**Table of crystals of space group P-3m1 that contain nitrogen with their lattice parameter a, density and band gap**

Below you'll find lattice parameter a, density and band gap for 10 crystals of space group P-3m1 that contain nitrogen. These are calculated values (PBEsol, run in ABINIT).

```
crystal	a (Å)	density (g/cm³)	band gap (eV)
CaMg2N2	3.526	2.98	2.13
YIn5N6	3.332	8.02	0.40
YGa5N6	3.083	7.06	0.52
NbRuN2	3.029	8.91	0.00
Al2InN3	3.003	6.01	2.48
Ti2VC2N	2.981	5.50	0.00
YAl5N6	2.967	4.60	0.23
TaNbN2	2.951	12.01	0.00
TiNbN2	2.940	7.08	0.00
ZrTi2WN4	2.927	8.63	0.00
```

Crystals with a larger lattice parameter a mostly have a larger band gap as well, though not in every case. YIn5N6 doesn't fit that tendency. Its lattice parameter a is larger than that of Al2InN3 (3.332 Å against 3.003 Å), yet its band gap is smaller (0.40 eV against 2.48 eV). The same thing happens with NbRuN2 and YAl5N6. The lattice parameter a of NbRuN2 is larger than that of YAl5N6 (3.029 Å vs. 2.967 Å), yet its band gap is smaller (0.00 eV vs. 0.23 eV). Al2InN3 and Ti2VC2N are practically tied on lattice parameter a (3.003 Å vs. 2.981 Å), while the band gap differs clearly (2.48 eV vs. 0.00 eV). With PBEsol, calculated band gaps usually come out below measured ones.